We calculate the Debye temperature, elastic constant C44 and lattice parameter a of 13 crystals with the zinc-blende structure. We use PET-MAD-S 1.6 and run the calculations in UPET. The table below shows the results.

| crystal | elastic Debye temperature (K) | C44 (GPa) | a (Å) |
|---|---|---|---|
| ZnO | 387.81 | 67 | 4.5521 |
| MgO | 618.67 | 88 | 4.5666 |
| InN | 372.10 | 83 | 4.9959 |
| BeSe | 462.42 | 71 | 5.1641 |
| CuCl | 191.97 | 15 | 5.3485 |
| CuSe | 210.03 | 22 | 5.4327 |
| GaP | 420.04 | 64 | 5.4486 |
| CuBr | 172.71 | 17 | 5.6476 |
| GaAs | 323.69 | 52 | 5.6731 |
| CdS | 200.12 | 23 | 5.8768 |
| CuI | 183.39 | 24 | 6.0113 |
| CdSe | 181.53 | 22 | 6.1350 |
| InBi | 151.71 | 23 | 6.7478 |

The Debye temperature of MgO is 618.67 K. This is the highest value here. The lowest value belongs to InBi, at 151.71 K. As a rule, a higher elastic constant C44 comes with a higher Debye temperature. The rule is a tendency, not a law.

An exception is InBi against CuCl. Its elastic constant C44 is higher (23 GPa against 15 GPa), yet its Debye temperature is lower (151.71 K against 191.97 K). Replace one element by the next one down its group: CuCl 191.97 K, CuBr 172.71 K, CuI 183.39 K. The Debye temperature follows no single direction. The 4 crystals that contain copper have a mean Debye temperature of 189.53 K. The others have a mean of 346.45 K.